The following table summarises the longitudinal speed of sound, Poisson's ratio and Debye temperature obtained so far for 11 crystals of space group Cmcm. Every value comes from a calculation with PET-OMAD-S, run in UPET.

```
crystal,longitudinal speed of sound (km/s),Poisson's ratio,elastic Debye temperature (K)
Sc3AlGaN5,9.3,0.2069,856.1
NiB,7.6,0.3189,653.4
AlWB,6.3,0.2253,545.4
ScVO4,6.5,0.2665,519.4
NbGe2,5.0,0.3327,328.8
ZrNi,4.9,0.3666,297.5
Ca2AuN,4.1,0.2633,290.8
HfNi,4.1,0.3534,260.3
K2LiSb,3.2,0.2643,185.8
Cs2InAgBr3Cl3,3.0,0.3106,169.8
BaSn,2.8,0.3049,144.2
```

Looking across the table, the longitudinal speed of sound and the Debye temperature mostly move together, so that a higher longitudinal speed of sound usually comes with a higher Debye temperature. This tendency does not hold everywhere. ScVO4 has a higher longitudinal speed of sound than AlWB (6.5 km/s against 6.3 km/s), yet its Debye temperature of 519.4 K is lower than the 545.4 K of AlWB.